This section reports calculated work function and surface energy for 13 films with (100) faces. All values were obtained with PBE as implemented in CP2K.

```
crystal,crystal structure,film,work function (eV),surface energy (J/m²)
VW(100),Cmmm,7.7 Å,3.836,3.451
PdPtSi2(100),Pmn2_1,5.3 Å,4.664,1.429
Ti3Nb(100),I4/mmm,6.0 Å,3.864,1.708
Ta6SiC5(100),C2/m,4.9 Å,4.180,3.332
LaPd2Sb2(100),P4/nmm,7.1 Å,4.085,0.737
LaPd2Si2(100),I4/mmm,4.3 Å,3.911,1.351
HfSnO4(100),Cmmm,3.4 Å,6.355,1.449
LaRu2P2(100),I4/mmm,8.1 Å,4.179,1.600
AlCu(100),C2/m,15.9 Å,3.994,1.488
CoPdSi2(100),P2_1,9.2 Å,4.611,0.839
NiIrSiGe(100),Pmn2_1,7.1 Å,4.772,1.793
VRuN(100),I-4m2,6.1 Å,4.195,1.544
WMoC2(100),Imm2,7.3 Å,4.388,3.577
```

For the crystals listed, the work function gives no reliable indication of the surface energy.